Minimum direct gaps for a set of crystals of four elements

For 17 crystals of four elements, the minimum direct gaps were calculated with vdW-DF-cx, using SIESTA 5.4.2, and the results are collected in the following table. The structures used here are those obtained from a previous relaxation with PBEsol. The column of mean atomic mass is obtained from the formula of each crystal rather than from the calculations.

| crystal | structure | mean atomic mass (u) | minimum direct gap (eV) |
|---|---|---|---|
| LuScSi2O7 | C2 | 35.28 | 4.9 |
| LaLuSi2O7 | C2 | 43.82 | 4.7 |
| BaZr2SnO6 | P4/mmm | 53.45 | 3.1 |
| ZrHf2TiO8 | Pm | 52.01 | 3.1 |
| Sr2HfSnO6 | P4/mmm | 56.84 | 3.0 |
| BaSrTi2O6 | Pm | 41.67 | 2.4 |
| Ba2TiSnO6 | P4/mmm | 53.72 | 2.1 |
| In2Ag3BiO6 | C2/m | 71.52 | 2.1 |
| Zr2SnPbO6 | P4/mmm | 60.44 | 2.0 |
| BaCa2Sn3O9 | P4/mmm | 47.84 | 1.9 |
| NaV4SbO12 | P-1 | 30.03 | 1.6 |
| Ca2ScNbO6 | P4/mmm | 31.40 | 1.4 |
| Zr2HfGeO8 | P-4m2 | 46.80 | 1.1 |
| YScGaN3 | Cm | 40.93 | 0.9 |
| Y2Sc2AlN5 | Cm | 36.47 | 0.8 |
| CsRbSn2Cl6 | P4/mmm | 66.85 | 0.6 |
| GaAgTeSe | Cc | 96.04 | 0.4 |

At the extremes of the table are LuScSi2O7, whose minimum direct gap of 4.9 eV is the largest minimum direct gap listed, and GaAgTeSe, whose minimum direct gap of 0.4 eV is the smallest minimum direct gap. The mean atomic mass and the minimum direct gap show no discernible correlation here. The mean minimum direct gap is 2.6 eV among the 13 crystals that contain oxygen and 0.7 eV among those that do not. These calculations leave open whether each crystal can be prepared. Some of the structures considered are known only on paper.